# Calculated energy above the bulk and mean nearest-neighbour distance for sheets that contain germanium

We ran MACE-MPA-0+D3(BJ) calculations in MACE on 7 sheets that contain germanium, and the table shows the resulting energy above the bulk and mean nearest-neighbour distance.

| crystal | form | energy above the bulk (J/m²) | mean nearest-neighbour distance (Å) |
|---|---|---|---|
| GeSnS4 | 3 layers | 0.35 | 2.269 |
| GeP | single layer | 0.59 | 2.361 |
| CrGeTe3 | single layer | 0.47 | 2.597 |
| GeSnBi4Te8 | single layer | 0.47 | 3.020 |
| Ge3As2P | single layer | 0.56 | 2.404 |
| SiGeP2 | single layer | 0.54 | 2.297 |
| NaGeI3 | 2 layers | 0.37 | 2.813 |

The energy above the bulk does not follow the mean nearest-neighbour distance in any recognisable pattern across this set. Although the mean nearest-neighbour distance of GeSnS4 (2.269 Å) is almost equal to that of SiGeP2 (2.297 Å), the two crystals differ markedly in energy above the bulk: 0.35 J/m² against 0.54 J/m².